## Density and band gap of crystals that contain lanthanum

The table below lists the density and band gap of 11 crystals that contain lanthanum, all calculated with revPBE in GPAW 26.7.0.

```
crystal             density (g/cm³)  band gap (eV)
LaLuAl2O6 (R32)                7.00            4.9
LaYAl2O6 (R32)                 5.68            4.6
BaLaPbPO6 (F-43m)              7.11            2.7
LaAl2BiO6 (R32)                7.26            2.6
LaPb2PO6 (Fm-3m)               8.09            2.1
LaAl3Cu (I4mm)                 4.66            0.0
LaAl3Ni (I4mm)                 4.68            0.0
LaAl3Au (I4mm)                 6.45            0.0
LaPd3 (Cu3Au type)             9.79            0.0
LaPt5 (P6/mmm)                15.98            0.0
LaCo2Si2 (I4/mmm)              6.31            0.0
```

Knowing the density of a crystal in this set tells you little about its band gap. A similar density does not guarantee a similar band gap. For LaLuAl2O6 the values are 7.00 g/cm³ and 4.9 eV, for BaLaPbPO6 they are 7.11 g/cm³ and 2.7 eV.